# Calculated volume per atom and minimum direct gap of crystals of space group P4/mmm

Below are 10 crystals of space group P4/mmm. Their volume per atom and minimum direct gap come from calculations with PBE in CP2K 2026.2. The mean atomic mass follows from the formula alone. It is not a result of the calculations. Not all of these crystals may be possible to make. Calculations like these cannot tell. Some exist only on paper.

| crystal | volume per atom (Å³) | mean atomic mass (u) | minimum direct gap (eV) |
|---|---|---|---|
| Tl2SnPbI6 | 50.70 | 150 | 0.8 |
| CsSnI2Cl | 45.58 | 108 | 0.5 |
| K2PtBr4 | 36.25 | 85 | 1.3 |
| CaZrSeO2 | 18.88 | 48 | 2.5 |
| Zr2HfPb3O9 | 14.64 | 75 | 2.4 |
| BaHf2PbO6 | 14.50 | 80 | 3.6 |
| SrHfSnPbO6 | 14.20 | 69 | 2.0 |
| SrZnSn2O6 | 13.71 | 49 | 0.9 |
| Ca3ZrTi2O9 | 12.69 | 30 | 1.9 |
| TiH2O | 12.60 | 16 | 0.2 |

The largest volume per atom belongs to Tl2SnPbI6, with 50.70 Å³. The smallest volume per atom belongs to TiH2O, with 12.60 Å³. The mean atomic mass and the volume per atom tend to rise together. A crystal with a higher mean atomic mass usually has a larger volume per atom too. BaHf2PbO6 and CaZrSeO2 go against this trend. The mean atomic mass of BaHf2PbO6 is higher (80 u against 48 u). But its volume per atom is smaller (14.50 Å³ against 18.88 Å³). 7 crystals in the table contain oxygen. Their mean volume per atom is 14.46 Å³. The other crystals have a mean volume per atom of 44.18 Å³.